We calculated the band gaps for 14 crystals of space group Fd-3m, using LDA in FLEUR, and collected the results in the table that follows. Before any of this, the structures had been relaxed with a different method, r2SCAN. Unlike the other columns, the mean atomic mass follows from the formula alone.

```
crystal,band gap (eV),mean atomic mass (u)
TiS2,0.00,37.3
HfS2,0.45,80.9
SnO2,1.88,50.2
Lu2Si2O7,4.94,47.1
La2Ti2O7,2.82,44.1
Co3S4,0.00,43.6
Ti2C,0.00,35.9
AuPd,0.00,151.7
AuO2,0.00,76.3
Sc2Ti2O7,2.28,27.1
Cu3S4,0.00,45.6
Si3N4,3.29,20.0
SnS2,1.02,60.9
Sn3N4,0.47,58.9
```

Averaged over the 5 crystals that contain oxygen, the band gap is 2.38 eV. For the remaining ones it is 0.58 eV. Knowing the band gap of a crystal here doesn't tell you much about its mean atomic mass, since the two aren't related in any obvious way.

Compared with measurement, band gaps from LDA usually come out too small.